The numbers below are calculated, not measured: band gaps for 10 crystals of four elements, obtained with PBEsol in Quantum ESPRESSO 7.5. The crystal structures were relaxed beforehand with PBE, not with the method used for these values. Unlike the other columns, the mean atomic mass is simply worked out from the formula.

| crystal | band gap (eV) | mean atomic mass (u) |
|---|---|---|
| Li2ZnCdP2 (R3m) | 0.77 | 42 |
| VMnAlC (P3m1) | 0.00 | 36 |
| GaMo4P2C (P-3m1) | 0.00 | 66 |
| LaTiAl2O6 (P4/mmm) | 0.00 | 34 |
| YSc6InN8 (Pmm2) | 0.23 | 37 |
| HfTi2VO8 (Pmmm) | 0.00 | 38 |
| Au3Pt3WMo (I4mm) | 0.00 | 182 |
| Ba2TaSbS6 (R-3) | 0.60 | 77 |
| LaNbSi2O8 (I-4m2) | 2.28 | 35 |
| Cd3TeSeS (Imm2) | 0.31 | 96 |

Band gap and mean atomic mass don't seem to be connected in any obvious way here.